For 8 crystals of space group P2_1, the formation energy and mean nearest-neighbour distance were calculated with PBE. The calculations were performed with CP2K, and the results are collected in the table. The mean atomic mass is given for reference and is derived from the chemical formula alone.

\begin{tabular}{lrrr}
\hline
crystal & formation energy (eV/atom) & mean atomic mass (u) & mean nearest-neighbour distance (Å) \\
\hline
ScTaO4 & -3.21 & 48.3 & 2.01 \\
Co3NiSi4 & -0.49 & 43.5 & 2.33 \\
FeCoSi2 & -0.47 & 42.7 & 2.29 \\
CoPtSiGe & -0.24 & 88.7 & 2.37 \\
NiRuGe2 & -0.22 & 76.3 & 2.45 \\
PdMoGe2 & -0.15 & 86.9 & 2.57 \\
CoIrGe2 & -0.08 & 99.1 & 2.37 \\
InSn2 & 0.05 & 117.4 & 3.07 \\
\hline
\end{tabular}

In general, a larger mean nearest-neighbour distance is accompanied by a higher formation energy. Counter to this tendency, the formation energy of NiRuGe2 (-0.22 eV/atom) is lower than that of CoIrGe2 (-0.08 eV/atom), even though the mean nearest-neighbour distance of NiRuGe2 is larger (2.45 Å vs 2.37 Å). The largest mean nearest-neighbour distance in the table is found for InSn2, at 3.07 Å, and the smallest for ScTaO4, at 2.01 Å.